## Lattice parameter c, density and band gap for a set of crystals of space group Cmmm that contain germanium

The lattice parameter c, density and band gap given here for 6 crystals of space group Cmmm that contain germanium were calculated, with AM05 as the method and VASP as the code.

```json
[
  {"crystal": "Hf3TiGe4", "c (Å)": 3.7632, "density (g/cm³)": 9.7, "band gap (eV)": 0.00},
  {"crystal": "Li7Ge2", "c (Å)": 4.4815, "density (g/cm³)": 2.4, "band gap (eV)": 0.00},
  {"crystal": "TiSiGe2O8", "c (Å)": 5.7474, "density (g/cm³)": 5.2, "band gap (eV)": 1.62},
  {"crystal": "SiGe2SnO8", "c (Å)": 5.8777, "density (g/cm³)": 5.9, "band gap (eV)": 1.68},
  {"crystal": "HfSiGe2O8", "c (Å)": 5.8899, "density (g/cm³)": 6.7, "band gap (eV)": 2.20},
  {"crystal": "ZrSiGe2O8", "c (Å)": 5.9225, "density (g/cm³)": 5.5, "band gap (eV)": 2.08}
]
```

The series TiSiGe2O8 1.62 eV, ZrSiGe2O8 2.08 eV, HfSiGe2O8 2.20 eV replaces one element by the next heavier member of its group, and the band gap grows each time. As a rule, the lattice parameter c tends to be larger where the band gap is larger. An example that does not fit is HfSiGe2O8, whose band gap (2.20 eV) is larger than that of ZrSiGe2O8 (2.08 eV), although its lattice parameter c (5.8899 Å) is smaller than that of ZrSiGe2O8 (5.9225 Å).